# Crystals that contain sulfur: calculated Young's modulus, Poisson's ratio and band gap

We calculate the Young's modulus, Poisson's ratio and band gap of 18 crystals that contain sulfur with PBE in CP2K, and the table below gives the results.

```
crystal                    Young's modulus (GPa)  Poisson's ratio  band gap (eV)
CdHgTeS (P3m1)                              33.0             0.36            0.0
Ge4Se3S (P4/mmm)                           107.2             0.20            0.0
LaHS (P4/nmm)                              106.2             0.27            0.0
PdS (P4_2/mmc)                              57.6             0.40            0.0
HgS (zinc blende)                           42.1             0.36            0.0
Sn3PbS4 (R-3m)                              79.7             0.25            0.0
MnS (rock salt)                             96.7             0.22            0.0
Pb2SeS (Pmn2_1)                             62.8             0.26            0.3
FeSeS (P2_12_12)                           241.4             0.18            0.4
Pb7Se3S4 (R-3m)                             75.2             0.25            0.5
ZnCd2SeS2 (P3m1)                            51.5             0.34            0.6
Cd3Se2S (I-4m2)                             42.5             0.35            0.6
SrHfS3 (cubic perovskite)                  105.0             0.28            0.7
Zn4TeSeS2 (Pm)                              70.5             0.30            0.8
CrAgS2 (R3m)                                75.9             0.34            0.8
LiSbS2 (R-3m)                               69.4             0.24            1.0
ZnCd2S3 (P3m1)                              53.4             0.34            1.1
LiGaS2 (R-3m)                               93.7             0.23            1.2
```

CdHgTeS gives the lowest Young's modulus we find in this table, 33.0 GPa, while FeSeS gives the highest Young's modulus, 241.4 GPa. Sorting the rows by Young's modulus shows that the Poisson's ratio mostly drops along the way, so a higher Young's modulus tends to mean a lower Poisson's ratio.

SrHfS3 and LiSbS2 go against this tendency: SrHfS3 has the higher Young's modulus (105.0 GPa against 69.4 GPa), yet its Poisson's ratio is higher, 0.28 against 0.24. With almost equal Young's modulus, 75.2 GPa for Pb7Se3S4 and 75.9 GPa for CrAgS2, the two crystals still differ clearly in Poisson's ratio (0.25 and 0.34). The mean Young's modulus comes to 45.1 GPa for the 4 crystals that contain cadmium and to 91.7 GPa for the others.

PBE usually gives band gaps smaller than those measured.